Below are 6 crystals of space group P4_2/mcm that contain oxygen with their density, lattice parameter a and band gap, calculated with PBEsol using VASP. No calculation was needed for the mean atomic mass. It is fixed by each formula.

```
crystal    density (g/cm³)  a (Å)  band gap (eV)  mean atomic mass (u)
SrHf2PbO6              9.2  5.724           3.24                    75
Y2O3                   4.8  5.306           0.52                    45
P2O3                   3.4  4.693           0.00                    22
As2O3                  5.3  4.937           0.00                    40
Bi2O3                  9.3  5.444           0.00                    93
Sb2O3                  6.6  5.218           0.00                    58
```

On the whole, the lattice parameter a and the mean atomic mass rise together, though not in every case. SrHf2PbO6 and Bi2O3 are an exception. SrHf2PbO6 has a larger lattice parameter a than Bi2O3 (5.724 Å and 5.444 Å), but a lower mean atomic mass (75 u and 93 u). Here is a series in which a single element moves down its group: P2O3 4.693 Å, As2O3 4.937 Å, Sb2O3 5.218 Å, Bi2O3 5.444 Å. The lattice parameter a goes up at every step.